**Calculated work function and maximum atomic spin moment of sheets that contain sulfur**

The table lists the work function and maximum atomic spin moment of 6 sheets that contain sulfur, calculated with LDA in VASP 6.6.1. The crystal structures had been relaxed with PBE+D3(BJ) before these calculations.

```
crystal                    form  work function (eV)  max. spin moment of an atom (μB)
VSnS4                  3 layers               6.170                               0.6
VSn2S6                 2 layers               6.135                               0.8
MnS2     turned 180°, S over Mn               6.015                               2.6
HfVS4                  2 layers               5.986                               0.7
VSnSeS3            single layer               5.831                               0.4
Fe2TeS             single layer               4.601                               1.5
```

Comparing the work function with the maximum atomic spin moment for these crystals gives no clear relation. Although MnS2 and HfVS4 are close in work function, at 6.015 eV and 5.986 eV, their maximum atomic spin moment values of 2.6 μB and 0.7 μB are clearly different.